Results for crystals that contain selenium: minimum direct gaps

Calculations with r2SCAN+D3(BJ), run in GPAW, provide the minimum direct gaps of the 14 crystals that contain selenium below. The formula of each crystal fixes its mean atomic mass, so this column is not a calculated result.

```
crystal      structure  minimum direct gap (eV)  mean atomic mass (u)
MgSe         NiAs type                    3.405                  51.6
GaSeBr7             Pc                    2.469                  78.7
Sn4SeS7           P3m1                    1.485                  64.9
Ga2HgSe4           I-4                    1.480                  93.7
GeSe2             Ibam                    1.319                  76.9
Ga5InSe6            Cm                    1.287                  78.1
Sb4Se3S3        P2_1/m                    1.191                  82.0
TeSe2             C2/m                    1.183                  95.2
ScSbTe2Se       P2_1/m                    1.138                 100.2
GaInSe2          P-3m1                    0.944                  85.6
GaIn5Se4S2          Cm                    0.937                  85.3
WSe3            P4/mbm                    0.851                 105.2
Bi2Te2Se           R3m                    0.807                 150.4
Bi2Sb2Te5Se         Pm                    0.522                 137.8
```

- At 3.405 eV, the minimum direct gap of MgSe is the largest in the table. The smallest minimum direct gap belongs to Bi2Sb2Te5Se, with 0.522 eV.
- Crystals with a larger minimum direct gap tend to have a lower mean atomic mass, though not in every case.
- One exception involves Ga2HgSe4 and Sb4Se3S3. The minimum direct gap of Ga2HgSe4 (1.480 eV) exceeds that of Sb4Se3S3 (1.191 eV), while its mean atomic mass (93.7 u) is higher than that of Sb4Se3S3 (82.0 u).